# Calculated elastic constant C33, Young's modulus, volume per atom and elastic constant C44 of crystals that contain selenium

Calculations with PBEsol, carried out in VASP 6.6.1, provided the elastic constant C33, Young's modulus, volume per atom and elastic constant C44 of the 6 crystals that contain selenium given in the table.

```
crystal	structure	C33 (GPa)	Young's modulus (GPa)	volume per atom (Å³)	C44 (GPa)
Zn5SeS4	R3m	142	86	19.853	27.99
ZnBeTeSe	R3m	126	87	22.405	29.78
Pb4Te3Se	P4/mmm	125	69	32.254	14.94
Zn4CdSe3S2	I-4m2	91	71	22.123	36.02
GaAgSe2	I-42d	71	51	24.298	23.55
In2AgAsSe2	I-4m2	68	47	27.668	22.55
```

Where the volume per atom is larger, the elastic constant C44 is mostly lower. One deviation from the trend is found when ZnBeTeSe is compared with Zn5SeS4: with a larger volume per atom (22.405 Å³ against 19.853 Å³), ZnBeTeSe nevertheless has an elastic constant C44 that is higher (29.78 GPa against 27.99 GPa). The volume per atom is largest for Pb4Te3Se (32.254 Å³) and smallest for Zn5SeS4 (19.853 Å³).